Here you find 7 crystals that contain aluminium, each with its effective electron mass, birefringence, maximum zone-centre phonon frequency without LO shift and electronic permittivity. These numbers come from PBEsol calculations run in Quantum ESPRESSO.

| crystal | structure | electron mass (mₑ) | birefringence, extraordinary less ordinary index | max. phonon at Γ, no LO shift (cm⁻¹) | electronic relative permittivity |
|---|---|---|---|---|---|
| YAlN2 | P-4m2 | 0.29 | 0.0823 | 608.21 | 6.447 |
| YAl3N4 | P3m1 | 0.31 | -0.1043 | 804.68 | 5.761 |
| ScAl5N6 | P-4m2 | 0.50 | 0.0104 | 829.25 | 5.121 |
| LiAlO2 | R-3m | 0.52 | -0.0569 | 714.91 | 3.126 |
| AlF3 | ReO3 type | 0.55 | 0.0000 | 654.28 | 1.919 |
| LiZnAlF6 | P312 | 0.57 | -0.0033 | 561.01 | 2.258 |
| Li3AlH6 | R-3 | 0.64 | -0.0405 | 1606.10 | 3.986 |

- Crystals with a larger effective electron mass mostly have a lower electronic permittivity.
- Li3AlH6 and AlF3 go against this tendency. With an effective electron mass of 0.64 mₑ, Li3AlH6 is above AlF3 (0.55 mₑ), while the electronic permittivity of Li3AlH6, 3.986, is higher than that of AlF3, 1.919.
- The largest effective electron mass in the table belongs to Li3AlH6, with 0.64 mₑ, and the smallest to YAlN2, with 0.29 mₑ.